The table below lists Poisson's ratio, Young's modulus, band gap and transverse speed of sound for 14 crystals that contain yttrium, all calculated with PBEsol in the unnamed code.

| crystal | structure | Poisson's ratio | Young's modulus (GPa) | band gap (eV) | transverse speed of sound (km/s) |
|---|---|---|---|---|---|
| YIn2Cu3O6 | C2/m | 0.3804 | 93.0 | 1.09 | 2.4 |
| YSc2InAs4 | I4/mmm | 0.2840 | 106.7 | 0.00 | 2.7 |
| LuYV2O8 | I-4 | 0.3273 | 163.9 | 2.66 | 3.2 |
| PaYO4 | I4_1/amd | 0.3135 | 234.4 | 2.92 | 3.3 |
| Y3InO6 | Pc | 0.3214 | 168.2 | 3.61 | 3.3 |
| YNi2Si2 | I4/mmm | 0.2842 | 192.5 | 0.00 | 3.5 |
| Y2ScGaN4 | R3m | 0.3113 | 211.0 | 0.50 | 3.7 |
| ThY3N4 | Pm-3m | 0.2389 | 279.3 | 0.00 | 3.8 |
| YAl3 | Cu3Au type | 0.1817 | 154.6 | 0.00 | 4.2 |
| Y3AlN4 | R-3m | 0.2672 | 253.9 | 0.27 | 4.2 |
| Y2AlN3 | Immm | 0.2638 | 254.8 | 0.56 | 4.3 |
| Y3Sc2InN6 | P3m1 | 0.2357 | 290.6 | 0.42 | 4.4 |
| LuYB4C4 | P4/m | 0.2175 | 321.8 | 0.00 | 4.7 |
| YSc2N3 | P2_1/m | 0.1995 | 347.7 | 0.00 | 5.4 |

In general, a higher Poisson's ratio comes with a larger band gap in this table. An exception shows up with YNi2Si2, whose Poisson's ratio of 0.2842 is higher than that of Y3Sc2InN6 (0.2357). Its band gap, 0.00 eV, is nonetheless smaller than the 0.42 eV of Y3Sc2InN6. The Poisson's ratio of PaYO4 (0.3135) is close to that of Y2ScGaN4 (0.3113). Their band gap, however, is 2.92 eV and 0.50 eV respectively.